**Density and lattice parameter a of crystals of the WC type that contain aluminium from calculation**

For 7 crystals of the WC type that contain aluminium, we calculated the density and lattice parameter a with PET-OMAD-S, using UPET 0.3.1. The results are given below.

| crystal | density (g/cm³) | a (Å) |
|---|---|---|
| TaAl | 10.31 | 2.912 |
| AlCu | 5.69 | 2.750 |
| AlSn | 4.97 | 4.185 |
| ZnAl | 4.90 | 2.808 |
| VAl | 4.60 | 2.732 |
| TiAl | 3.88 | 2.811 |
| AlP | 2.91 | 3.519 |

Across these crystals, the lattice parameter a does not follow the density in any clear way. The density of AlSn (4.97 g/cm³) is close to that of ZnAl (4.90 g/cm³), whereas their lattice parameter a differs clearly, 4.185 Å compared with 2.808 Å. Values of the lattice parameter a lie between 2.732 Å, for VAl, and 4.185 Å, for AlSn.